Table of density and formation energy for crystals of space group R3m

The table below lists the density and formation energy of 17 crystals of space group R3m, calculated with PBEsol in VASP.

```
crystal      density (g/cm³)  formation energy (eV/atom)
AlIn6As3P4               4.9                       -0.23
Sn4TeS7                  4.7                       -0.37
MnFeP2O6                 3.2                       -1.45
CdGeSbP                  5.2                        0.21
EuPbTeSe                 7.7                       -1.14
Al4GaSb2P3               3.6                       -0.28
TiCdP2                   4.0                       -0.20
Be3Hg2Se3S2              6.0                       -0.48
CaMg2P2O8                3.4                       -2.66
ZrTiWC2                  9.2                       -0.61
GeS                      4.5                       -0.28
Ga7Sb4P3                 5.1                       -0.16
HfTi3WC5                 9.0                       -0.76
CeGa3B3                  5.4                        0.17
Ni2SeS                   6.7                       -0.40
MgZn4Hg3S8               5.4                       -0.62
Si5Ge2Sn3                4.4                        0.13
```

Within this set, knowing the formation energy of a crystal says little about its density. Although the formation energy of ZrTiWC2 (-0.61 eV/atom) is close to that of MgZn4Hg3S8 (-0.62 eV/atom), their density differs markedly: 9.2 g/cm³ against 5.4 g/cm³.

The mean formation energy is 0.02 eV/atom among the 3 crystals that contain germanium and -0.66 eV/atom among the rest. The formation energy ranges from -2.66 eV/atom for CaMg2P2O8 to 0.21 eV/atom for CdGeSbP.